### Calculated effective electron mass, density, band gap and mean nearest-neighbour distance for a set of crystals of four elements

Gathered in the table are 17 crystals of four elements, together with their effective electron mass, density, band gap and mean nearest-neighbour distance as calculated with CP2K 2026.2 using LDA.

```
crystal	electron mass (mₑ)	density (g/cm³)	band gap (eV)	mean nearest-neighbour distance (Å)
Ga4TeSe2S (Cm)	0.12	5.095	0.62	2.42
RbKAl2Br8 (Cmmm)	0.31	3.708	2.28	2.67
Zn4TeSeS2 (Cm)	0.12	5.138	0.85	2.36
Mg2ZnCd2O5 (Cm)	0.17	5.295	0.75	2.00
Al2Ga2SbAs3 (Cmm2)	0.06	4.735	0.48	2.47
KLaTi2O6 (I-42m)	0.92	5.373	1.89	2.06
Al5SbAs2P2 (Imm2)	0.37	3.465	0.96	2.43
Cd4Te2SeS (P-42m)	0.04	5.729	0.35	2.62
Ge2SnPb3P6 (P31m)	0.30	5.483	0.37	2.42
Sc2SnPbO6 (R3)	0.73	6.789	2.22	2.07
CaZrI2O2 (P4mm)	0.71	5.442	0.87	2.49
AlGaAg2Se4 (I-4)	0.08	5.520	0.57	2.44
Mo4Te4Se3S (Cm)	0.56	7.317	0.42	2.55
YGaCu2S4 (I-4)	0.27	4.354	1.40	2.31
ZnCd2HgTe4 (Pm)	0.04	6.495	0.38	2.71
ZnCd2Br4F2 (P4/mmm)	0.24	4.553	1.16	2.32
AsP2H5O10 (P-1)	1.19	3.029	4.09	1.27
```

The data suggest that the effective electron mass is generally larger in crystals whose band gap is larger. A counterexample is provided by Zn4TeSeS2, whose band gap is larger than that of Mo4Te4Se3S (0.85 eV against 0.42 eV) while its effective electron mass is smaller (0.12 mₑ against 0.56 mₑ). A similar exception appears for Ga4TeSe2S and Ge2SnPb3P6. Here Ga4TeSe2S shows the larger band gap (0.62 eV versus 0.37 eV), and yet the effective electron mass of Ga4TeSe2S, 0.12 mₑ, is smaller than the 0.30 mₑ obtained for Ge2SnPb3P6.

Whether all of these crystals can be made is not something calculations of this kind can settle, and some of them exist only on paper.